The table lists the mean nearest-neighbour distance and surface energy of 7 films with (0001) faces, calculated with PBEsol in GPAW.

```
crystal         crystal structure    film  mean nearest-neighbour distance (Å)  surface energy (J/m²)
WSi2(0001)                 P6_222   6.6 Å                               2.5196                   2.26
Ag(0001)                 P6_3/mmc  16.3 Å                               2.8583                   1.02
Bi(0001)                     R-3m  15.5 Å                               3.0691                   0.29
Cd(0001)                      hcp   7.9 Å                               2.9938                   0.39
InMo3Te3(0001)             P6_3/m   4.6 Å                               2.7042                   0.93
Sb(0001)                     R-3m  11.1 Å                               2.9124                   0.28
Ga3Pt2(0001)                P-3m1   5.2 Å                               2.5772                   1.15
```

A larger mean nearest-neighbour distance was, as a rule, accompanied by a lower surface energy. The tendency did not hold for Ag(0001) compared with InMo3Te3(0001): with a larger mean nearest-neighbour distance (2.8583 Å against 2.7042 Å), Ag(0001) had a higher surface energy, 1.02 J/m² against 0.93 J/m². The surface energy ranged from 0.28 J/m² for Sb(0001) to 2.26 J/m² for WSi2(0001).